Calculations with AM05 in VASP have now been completed for 17 crystals that contain germanium, and the table presents the resulting minimum direct gaps. Structural relaxation had been carried out in advance with PBEsol, and the resulting geometries were used as given. The mean atomic mass is included for reference. It is obtained from the formula and does not depend on the calculations.

\begin{tabular}{lrr}
\hline
crystal & minimum direct gap (eV) & mean atomic mass (u) \\
\hline
GeSnTeSe (R3m) & 0.2 & 99.5 \\
Ru2SiGe (P2\_1) & 0.3 & 75.7 \\
Ge6TeSe3S2 (P1) & 0.2 & 72.0 \\
Si3GeSn2 (I-4m2) & 0.3 & 65.7 \\
Fe2GeSeS2 (Pc) & 0.3 & 54.6 \\
SiGe (zinc blende) & 1.6 & 50.4 \\
SiGe (P6\_3/mmc) & 0.7 & 50.4 \\
LaTaSiGeO8 (I-4m2) & 3.2 & 45.7 \\
GeSnO4 (P2\_1/c) & 1.1 & 42.6 \\
Zn2GeSnO6 (R3) & 1.5 & 41.8 \\
Si4Ge (C2) & 1.2 & 37.0 \\
GeO2 (P6\_422) & 3.1 & 34.9 \\
Si5Ge2C3 (C2) & 0.5 & 32.2 \\
GeSiC2 (R3m) & 2.0 & 31.2 \\
Si15Ge (Amm2) & 0.6 & 30.9 \\
SiGeO4 (I4\_1md) & 3.1 & 27.5 \\
Si4GeC5 (I-4) & 2.0 & 24.5 \\
\hline
\end{tabular}

GeSiC2 and Si15Ge show that a similar mean atomic mass need not imply a similar minimum direct gap: their mean atomic masses are 31.2 u and 30.9 u, their minimum direct gaps 2.0 eV and 0.6 eV. A higher mean atomic mass is, for the most part, accompanied by a smaller minimum direct gap. This does not hold for LaTaSiGeO8 and Si15Ge. The mean atomic mass is 45.7 u for LaTaSiGeO8 and 30.9 u for Si15Ge, while the minimum direct gap is 3.2 eV and 0.6 eV, so the minimum direct gap of LaTaSiGeO8 is larger. A further exception is found for SiGe (zinc blende) and Si5Ge2C3. The mean atomic mass of SiGe (zinc blende) is higher (50.4 u against 32.2 u), yet its minimum direct gap is larger than that of Si5Ge2C3 (1.6 eV against 0.5 eV). Taking separately the 5 crystals that contain oxygen, one obtains a mean minimum direct gap of 2.4 eV. The other crystals give a mean of 0.8 eV.